## Crystals that contain scandium: transverse speed of sound and bulk modulus

The table below gives the transverse speed of sound and bulk modulus of 21 crystals that contain scandium, calculated with PET-OMAD-S in UPET.

| crystal | transverse speed of sound (km/s) | bulk modulus (GPa) |
|---|---|---|
| Sc2AlGaN4 (C2/m) | 5.0 | 225.58 |
| Sc4AlN5 (Immm) | 6.1 | 209.81 |
| Sc6AlGaN8 (C2) | 5.5 | 208.09 |
| ScPt3 (Cu3Au type) | 2.4 | 200.99 |
| Sc4InN5 (I4/mmm) | 5.1 | 195.41 |
| Sc3In2N5 (R-3m) | 4.2 | 190.52 |
| YSc2GaN4 (R3m) | 4.0 | 190.03 |
| Y2Sc3InN6 (Cm) | 4.5 | 176.89 |
| YScN2 (Pmmn) | 5.1 | 175.26 |
| Sc2Al3Ga3N8 (Pm) | 4.2 | 173.77 |
| ScInSi2O7 (C2) | 3.9 | 159.93 |
| Sc3TiRu4 (Im-3m) | 2.7 | 155.53 |
| ScGaN2 (Cm) | 3.5 | 151.72 |
| ScRh6Te2C2 (Pm) | 1.8 | 139.62 |
| ScInNi2 (Heusler) | 2.5 | 127.98 |
| Y3ScS4 (Pm-3m) | 3.1 | 100.95 |
| Lu3ScAu4Sn4 (P-43m) | 1.9 | 90.03 |
| Sc2Al3Ga (R-3m) | 4.0 | 82.74 |
| Lu2ScIn9 (P-3m1) | 1.6 | 62.26 |
| ScPb3Se4 (Pm-3m) | 1.7 | 56.50 |
| NaScSe2 (R-3m) | 2.6 | 44.98 |

A higher bulk modulus usually goes with a higher transverse speed of sound in this table. This is a tendency, and it has exceptions. The tendency does not hold everywhere. Take ScPt3 and Sc2Al3Ga: ScPt3 has the higher bulk modulus, 200.99 GPa against 82.74 GPa, but its transverse speed of sound of 2.4 km/s is lower than the 4.0 km/s of Sc2Al3Ga. Here is a further case. Compare ScRh6Te2C2, whose bulk modulus is 139.62 GPa, with NaScSe2, whose bulk modulus is 44.98 GPa. Although ScRh6Te2C2 has the higher bulk modulus, its transverse speed of sound of 1.8 km/s is lower than the 2.6 km/s found for NaScSe2. Of all the crystals listed, Sc2AlGaN4 has the highest bulk modulus (225.58 GPa) and NaScSe2 the lowest (44.98 GPa). If we split the table, the 10 crystals that contain nitrogen average 189.71 GPa in bulk modulus, and the rest average 111.05 GPa.